**Computed band gap, ionisation energy, mean nearest-neighbour distance and electron affinity for a set of single layers**

Calculated values of the band gap, ionisation energy, mean nearest-neighbour distance and electron affinity are presented for 12 single layers. The calculations were carried out with SIESTA 5.4.2 at the PW91 level.

| crystal | band gap (eV) | ionisation energy (eV) | mean nearest-neighbour distance (Å) | electron affinity (eV) |
|---|---|---|---|---|
| AlF3 | 8.45 | 10.770 | 1.85 | 2.3 |
| GeO | 2.47 | 5.495 | 1.96 | 3.0 |
| Al2Cl5F | 5.30 | 7.564 | 2.18 | 2.3 |
| AlCl3 | 5.35 | 7.747 | 2.36 | 2.4 |
| CrBr2Cl | 1.52 | 6.458 | 2.45 | 4.9 |
| TiSnS4 | 0.00 | 6.552 | 2.50 | 6.5 |
| TiSn2S6 | 0.53 | 6.346 | 2.53 | 5.8 |
| Zr2HfS6 | 1.16 | 6.379 | 2.56 | 5.2 |
| GeSe | 1.29 | 4.750 | 2.58 | 3.5 |
| LuCl3 | 5.13 | 8.108 | 2.61 | 3.0 |
| CrMoGe2Te6 | 0.34 | 5.132 | 2.65 | 4.8 |
| LaCl3 | 4.51 | 8.176 | 2.82 | 3.7 |

A higher ionisation energy is, for the most part, accompanied by a larger band gap. Comparing TiSnS4 with GeO illustrates a departure from the trend. With an ionisation energy of 6.552 eV against 5.495 eV, TiSnS4 might be expected to follow the pattern, yet its band gap of 0.00 eV is smaller than the 2.47 eV found for GeO.

Likewise, TiSn2S6 exceeds GeSe in ionisation energy, with a higher value of 6.346 eV against 4.750 eV, whilst its band gap of 0.53 eV is smaller than the 1.29 eV obtained for GeSe. Values of the ionisation energy range from 4.750 eV for GeSe to 10.770 eV for AlF3.